Band gaps of crystals that contain gallium

We ran PBE calculations in PySCF on 8 crystals that contain gallium, and what you see in the table are the resulting band gaps. Before these calculations, the crystal structures had already been relaxed with PBEsol. The mean atomic mass is set by the formula alone, and the calculations don't enter into it.

```
crystal,band gap (eV),mean atomic mass (u)
Al2GaP3 (P3m1),1.6,36
Sc3Ga2InN6 (P2/m),1.2,39
AlGaHgS4 (P2),2.0,61
Ga2AsP (P-4m2),1.1,61
Ga3SbAsP (P3m1),0.0,73
Nb3Ga (Pm-3n),0.0,87
Ga2In2SbAs3 (Pm),0.0,89
GdGa (CsCl type),0.0,113
```

Now compare band gap with mean atomic mass: crystals with a larger band gap mostly have a lower mean atomic mass. Not every crystal fits, though. AlGaHgS4 has a band gap of 2.0 eV against 1.2 eV for Sc3Ga2InN6, but its mean atomic mass, at 61 u, is higher than the 39 u of Sc3Ga2InN6.